In this section we turn to 12 crystals that contain indium, whose band gaps were calculated with HSEsol using VASP and are set out in the table below. All structures had first been relaxed with r2SCAN, and the present calculations were carried out on these relaxed structures. Of the quantities in the table, only the mean atomic mass is not a calculated result, being given by the formula of each crystal.

| crystal | structure | band gap (eV) | mean atomic mass (u) |
|---|---|---|---|
| Al3InN4 | P-43m | 3.7 | 31.47 |
| Al3GaInSb5 | Cm | 1.3 | 87.43 |
| GaInP2 | P-4m2 | 1.8 | 61.62 |
| GaIn5As5P | P3m1 | 0.2 | 87.45 |
| In3As2N | I-4m2 | 0.0 | 84.72 |
| GaIn2AsP2 | Cc | 1.2 | 72.71 |
| Sc3AlInN5 | R3m | 1.9 | 34.67 |
| ScAl3In4N8 | Pm | 2.1 | 43.58 |
| Al4In2As5P | Pm | 1.9 | 61.93 |
| Al3InN4 | Pm-3m | 3.2 | 31.47 |
| Y2ScInN4 | P4mm | 1.4 | 49.20 |
| ScGa2InN4 | P4mm | 1.8 | 44.41 |

- Among these crystals the band gap is largest for Al3InN4 (P-43m), at 3.7 eV, and smallest for In3As2N, at 0.0 eV.
- Comparing the mean atomic mass with the band gap, one finds that a higher mean atomic mass goes with a smaller band gap in most of the table.
- The tendency does not hold everywhere. Compared with Y2ScInN4, Al4In2As5P has the higher mean atomic mass (61.93 u against 49.20 u) but a band gap that is larger, 1.9 eV against 1.4 eV.
- Averaged over the 4 crystals that contain arsenic, the band gap comes to 0.8 eV, compared with 2.1 eV for the remainder.